**Calculated volume per atom, lattice parameter c and minimum direct gap of crystals of space group P4/mbm that contain fluorine**

For 6 crystals of space group P4/mbm that contain fluorine, the table gives the volume per atom, lattice parameter c and minimum direct gap. These are calculated values, obtained with r2SCAN in VASP 6.6.1.

```
crystal  volume per atom (Å³)   c (Å)  minimum direct gap (eV)
RbAlF4                 13.649  6.2898                      8.3
K3SiF7                 14.530  5.5207                      7.1
Tl3GeF7                17.059  5.9408                      3.9
Cs3PtF5                23.032  6.6239                      3.3
Cs3PdF5                22.870  6.6570                      2.7
Cs3NiF5                22.093  6.4711                      1.9
```

As a rule of thumb, a larger minimum direct gap goes with a smaller volume per atom in this table, with some exceptions. Cs3PtF5 and Cs3NiF5 go against this. Although Cs3PtF5 has the larger minimum direct gap of the two (3.3 eV and 1.9 eV), its volume per atom of 23.032 Å³ is larger than the 22.093 Å³ of Cs3NiF5.